# Results for crystals that contain silver: density, density of states near the Fermi level and net spin moment per atom

For 11 crystals that contain silver, the density, density of states near the Fermi level and net spin moment per atom were calculated with PBEsol in VASP. The results follow.

| crystal | density (g/cm³) | DOS within 0.2 eV of the Fermi level (states/eV per atom) | net moment per atom (μB) |
|---|---|---|---|
| MnAg3 (Pmm2) | 9.740 | 0.5 | 1.001 |
| Co2NiAg (I4/mmm) | 9.861 | 1.3 | 0.980 |
| Co2Cu2Ag (R-3m) | 9.649 | 0.6 | 0.635 |
| Co2Cu3Ag (Pm) | 9.624 | 0.8 | 0.504 |
| CrAgTe2 (P-3m1) | 7.566 | 0.3 | 0.772 |
| CoAgBr2 (R3m) | 5.677 | 0.7 | 0.505 |
| CoAgW4 (R-3m) | 15.689 | 1.0 | 0.063 |
| Fe2NiAg (P3m1) | 9.203 | 0.9 | 1.449 |
| Co2Cu3AgBi2 (R3m) | 10.627 | 0.9 | 0.166 |
| Co2Cu3AgSn2 (R3m) | 9.676 | 0.6 | 0.061 |
| YCoAgB2 (I-4m2) | 7.474 | 0.7 | 0.102 |

Within this set, the net spin moment per atom does not follow the density in any recognizable way. At the two ends of the range in net spin moment per atom stand Fe2NiAg, with 1.449 μB, and Co2Cu3AgSn2, with 0.061 μB. MnAg3 and Co2Cu3AgSn2 are close in density, at 9.740 g/cm³ and 9.676 g/cm³, yet well apart in net spin moment per atom, at 1.001 μB and 0.061 μB.